**Results for crystals that contain mercury: elastic constant C13 and elastic constant C12**

The table that follows gives calculated values of elastic constant C13 and elastic constant C12 for 13 crystals that contain mercury. All calculations were run in MACE with MACE-MPA-0.

```
crystal,C13 (GPa),C12 (GPa)
CdHg4TeS4 (R3m),30,36
Hg2SiGeN4 (P3m1),106,74
Zn2Hg2SeS3 (R3m),35,38
HgCdSe2 (P4/mmm),37,41
Hg6SeS5 (P3m1),31,40
Mn2Hg2SeS3 (R3m),29,37
Hg6TeSe2S3 (P3m1),27,31
HgGeO3 (R-3c),90,131
Hg4TeSe2S (P3m1),26,34
HgSiSbN (P3m1),45,47
Hg7Se5S2 (R3m),27,31
Mg2ZnHgS4 (I-42m),50,51
Ca2HgB2O6 (R-3m),46,105
```

The elastic constant C13 ranges from 26 GPa for Hg4TeSe2S to 106 GPa for Hg2SiGeN4. A higher elastic constant C12 generally goes along with a higher elastic constant C13 in this table.

A comparison of Hg4TeSe2S with Hg6TeSe2S3 runs the other way. With 34 GPa against 31 GPa, the elastic constant C12 of Hg4TeSe2S is higher, while its elastic constant C13, 26 GPa against 27 GPa, is lower. A mean elastic constant C13 of 32 GPa holds for the 8 crystals that contain sulfur, and one of 65 GPa for all other entries.